## Formation energy and volume per atom in a set of crystals that contain niobium

The following table holds calculated values. It gives the formation energy and volume per atom for 9 crystals that contain niobium. The calculations used MACE-MPA-0 in MACE 0.3.16. The mean atomic mass is fixed by the composition. It was not calculated.

```
crystal             formation energy (eV/atom)  volume per atom (Å³)  mean atomic mass (u)
K2NbBr3Cl3 (R3m)                         -1.59                  32.1                    57
Zr2TiNbSi4 (Pm)                          -0.80                  16.4                    54
NbGaPb2O6 (P4/mmm)                       -1.95                  13.2                    67
LiNbO3 (R3m)                             -2.56                  13.1                    30
KScNb2O6 (P4/mmm)                        -2.54                  13.0                    37
TaNbC2 (Cm)                              -0.23                  11.7                    74
Nb4WC2N3 (P-6m2)                         -0.68                  10.9                    62
ZrTi2NbN4 (P4mm)                         -1.54                  10.7                    42
Nb4AlN5 (R-3m)                           -0.96                  10.5                    47
```

Among these crystals, the formation energy is highest for TaNbC2 (-0.23 eV/atom). It is lowest for LiNbO3 (-2.56 eV/atom). The table shows a tendency. The mean atomic mass mostly grows with the formation energy.

Compare Zr2TiNbSi4 with NbGaPb2O6. The formation energy is higher for Zr2TiNbSi4 (-0.80 eV/atom against -1.95 eV/atom). The mean atomic mass is lower for Zr2TiNbSi4 (54 u against 67 u). This runs against the tendency. Consider the 3 crystals that contain oxygen. Their formation energy has a mean of -2.35 eV/atom. The other crystals have a mean formation energy of -0.97 eV/atom.